For 14 crystals of space group P-3m1 that contain gallium, the formation energy and mean nearest-neighbour distance were calculated with PET-MAD-S 1.6 using UPET. The values are given below. The column with the mean atomic mass is derived from the formula, not from the calculated results.

| crystal | formation energy (eV/atom) | mean atomic mass (u) | mean nearest-neighbour distance (Å) |
|---|---|---|---|
| GaIn2H9 | 0.2928 | 25.7 | 1.796 |
| GaIn2AsP2 | -0.0650 | 72.7 | 2.686 |
| Ti3Be2Ga | -0.2489 | 38.6 | 2.557 |
| Ga3Te2S | -0.2712 | 82.7 | 2.789 |
| Lu2ScGa9 | -0.5196 | 85.2 | 2.893 |
| Ga3Pt2 | -0.6532 | 119.9 | 2.523 |
| La2Al3Ga3Pd2Pt2 | -0.9342 | 97.6 | 2.705 |
| Lu2GaInSe6 | -1.0109 | 100.8 | 2.726 |
| Y2GaInSe6 | -1.0295 | 83.6 | 2.765 |
| Sc2GaInSe6 | -1.0316 | 74.8 | 2.657 |
| Rb4VGaF12 | -3.0889 | 38.4 | 2.051 |
| Cs2LiGaF6 | -3.1068 | 45.6 | 2.158 |
| Rb4NbGaF12 | -3.2165 | 40.7 | 2.097 |
| Rb4TaGaF12 | -3.2699 | 45.6 | 2.099 |

On the whole, mean atomic mass increases along with mean nearest-neighbour distance: where the mean nearest-neighbour distance is larger, the mean atomic mass is usually higher too. A counterexample is given by Ga3Te2S and Ga3Pt2. Although Ga3Te2S has the larger mean nearest-neighbour distance (2.789 Å against 2.523 Å), a lower mean atomic mass is obtained for it (82.7 u against 119.9 u). A further exception is found for Ti3Be2Ga and Rb4TaGaF12: Ti3Be2Ga has the larger mean nearest-neighbour distance of the two (2.557 Å against 2.099 Å), yet its mean atomic mass is lower (38.6 u against 45.6 u).